## Calculated maximum atomic spin moment, substitution energy and gap between filled and empty levels for platinum-doped crystals

Listed below are 9 platinum-doped crystals with their maximum atomic spin moment, substitution energy and gap between filled and empty levels. All values were calculated with r2SCAN in VASP.

```
crystal    crystal structure                      defect  max. spin moment of an atom (μB)  substitution energy (eV)  gap between filled and empty levels (eV)
ZnS              zinc blende  Pt-doped, cell of 32 atoms                              0.94                       3.4                                       0.0
MgSe             zinc blende  Pt-doped, cell of 54 atoms                              0.98                       4.6                                       0.0
BiFeO3                   R3c  Pt-doped, cell of 40 atoms                              3.96                       3.9                                       0.0
LiNbO3                   R3c  Pt-doped, cell of 40 atoms                              0.37                       9.8                                       0.0
CuPN2                  I-42d  Pt-doped, cell of 32 atoms                              0.56                       2.8                                       0.4
HgS              zinc blende  Pt-doped, cell of 32 atoms                              0.88                       1.4                                       0.0
Ba6Ni5O15                R32  Pt-doped, cell of 26 atoms                              1.61                       0.7                                       0.7
InAgS2                 I-42d  Pt-doped, cell of 32 atoms                              0.53                       1.6                                       0.2
ZnO                 wurtzite  Pt-doped, cell of 36 atoms                              1.24                       5.3                                       0.6
```

Of all crystals listed, Pt-doped BiFeO3 has the largest maximum atomic spin moment, at 3.96 μB, and Pt-doped LiNbO3 the smallest, at 0.37 μB. When the crystals are compared by gap between filled and empty levels and by maximum atomic spin moment, no clear connection between the two is found. The mean maximum atomic spin moment is 1.79 μB among the 4 crystals that contain oxygen and 0.78 μB among the others. Only neutral defects were considered, and their energies were obtained for atoms exchanged with the pure elements.